Minimum direct gaps of crystals that contain barium

Below are the minimum direct gaps for 12 crystals that contain barium, calculated with HSE06 as implemented in the unnamed plane-wave code. The geometries used here come from an earlier relaxation with PBE. The mean atomic mass is included for reference and follows from the formula, not from any calculation.

\begin{tabular}{lrrr}
\hline
crystal & structure & mean atomic mass (u) & minimum direct gap (eV) \\
\hline
Ba2SnPbO6 & Fm-3m & 69.66 & 0.4 \\
Ba3SbN & P6\_3/mmc & 109.55 & 1.5 \\
Ba2TiPbO6 & P4/mmm & 62.57 & 2.1 \\
Ba2SrSn3O9 & P4/mmm & 57.49 & 2.8 \\
BaTiO3 & P6\_3/mmc & 46.64 & 3.3 \\
BaSrHfTiO6 & Pmm2 & 54.73 & 4.1 \\
Ba2TiSnO6 & Fm-3m & 53.72 & 4.3 \\
Ba2ZrTiO6 & Pmm2 & 50.97 & 4.3 \\
Ba2ZrSnO6 & Fm-3m & 58.06 & 5.5 \\
BaSr2Hf3O9 & P-3m1 & 66.14 & 5.5 \\
BaSnP2O8 & C2/m & 37.16 & 5.6 \\
BaBe3O4 & P-62c & 28.55 & 5.9 \\
\hline
\end{tabular}

Looking at the minimum direct gap, the extremes are BaBe3O4 at 5.9 eV and Ba2SnPbO6 at 0.4 eV. As a rough rule in this table, the mean atomic mass is lower for crystals whose minimum direct gap is larger, although not every pair follows it. This does not hold for Ba2ZrSnO6 and BaTiO3: the minimum direct gap of Ba2ZrSnO6 is larger (5.5 eV compared with 3.3 eV), but its mean atomic mass is higher, 58.06 u against 46.64 u.